Computed density and net spin moment per atom for crystals of two elements

Below are 6 crystals of two elements with their density and net spin moment per atom, each calculated with r2SCAN+D4 using VASP.

| crystal | structure | density (g/cm³) | net moment per atom (μB) |
|---|---|---|---|
| TmSb | rock salt | 8.15 | 0.85 |
| TmAs | rock salt | 8.45 | 0.89 |
| TmP | rock salt | 7.57 | 0.92 |
| TmN | rock salt | 11.06 | 1.00 |
| GdBi | rock salt | 9.45 | 3.50 |
| LiGd | CsCl type | 5.16 | 4.32 |

LiGd shows the largest net spin moment per atom in the table, at 4.32 μB, while TmSb shows the smallest net spin moment per atom, at 0.85 μB. The table reveals no clear link between the density and the net spin moment per atom.